Calculated substitution energy and density of states near the Fermi level of point defects in crystals that contain niobium

This table collects calculated substitution energy and density of states near the Fermi level for 19 point defects in crystals that contain niobium, obtained with PBEsol as implemented in Quantum ESPRESSO.

```
crystal	crystal structure	defect	substitution energy (eV)	DOS within 0.4 eV of the Fermi level (states/eV per atom)
NbCo2	cubic Laves	Ti-doped, cell of 24 atoms	-0.4	1.5
Nb3Sn	Pm-3n	Bi-doped, cell of 32 atoms	1.1	0.9
Li2NbOsO6	R-3	Bi-doped, cell of 40 atoms	6.3	0.5
TaNbSi2	Pmm2	W-doped, cell of 32 atoms	0.6	0.4
TaNbC	P3m1	P-doped, cell of 27 atoms	1.4	0.4
Nb5Si3	I4/mcm	Al-doped, cell of 32 atoms	1.0	0.4
NbSi2	I4/mmm	Ga-doped, cell of 27 atoms	1.0	0.4
TaNbMoP3	R3	As-doped, cell of 24 atoms	0.9	0.4
NbC	I4/mmm	B-doped, +1.6% biaxial strain in the (001) plane, cell of 32 atoms	0.1	0.4
HfNbN2	P-6m2	Ti-doped, cell of 36 atoms	-0.1	0.4
TaNbC2	P-6m2	Bi-doped, cell of 32 atoms	6.3	0.3
NbMo2CN2	P-6m2	P-doped, cell of 24 atoms	1.0	0.3
TaNbAl6	Cmmm	Cu-doped, cell of 32 atoms	0.5	0.2
Zr3NbC4	R-3m	Hf-doped, cell of 32 atoms	-0.1	0.2
NbAsP	C2/m	Cl-doped, cell of 36 atoms	0.7	0.2
NbPt4MoSi6	Pm	Zn-doped, cell of 24 atoms	1.7	0.2
Sr2TiNbO6	I4/m	Na-doped, cell of 30 atoms	1.9	0.2
Ta2NbN3	P-62m	W-doped, cell of 36 atoms	2.5	0.2
TaNbN2	Pmm2	Se-doped, cell of 24 atoms	5.0	0.1
```

The density of states near the Fermi level and the substitution energy show no clear relation in this table. Defect energies refer to neutral defects, with atoms exchanged with the pure elements.